We calculated band gaps for 10 crystals of space group Cm. The method was r2SCAN, and the program was the unnamed code. No calculation was needed for the mean atomic mass. The formula gives it.

| crystal | band gap (eV) | mean atomic mass (u) |
|---|---|---|
| SnSe | 0.4 | 98.84 |
| ScAl3N4 | 4.2 | 22.74 |
| Al2GaN3 | 3.9 | 27.62 |
| PtS2 | 1.3 | 86.40 |
| AlB3P4 | 0.8 | 22.91 |
| BaTiO3 | 2.6 | 46.64 |
| SnO2 | 2.2 | 50.24 |
| TiSi3O8 | 3.3 | 21.68 |
| B4C | 3.2 | 11.05 |
| ScAl7N8 | 4.6 | 21.62 |

The band gap ranges from 0.4 eV for SnSe to 4.6 eV for ScAl7N8. Crystals with a larger band gap mostly have a lower mean atomic mass. ScAl3N4 and B4C go against the tendency. The band gap is larger for ScAl3N4, at 4.2 eV against 3.2 eV. Its mean atomic mass is still higher, at 22.74 u against 11.05 u. BaTiO3 and AlB3P4 are another exception. BaTiO3 has the larger band gap, at 2.6 eV against 0.8 eV. Yet its mean atomic mass is higher, at 46.64 u against 22.91 u.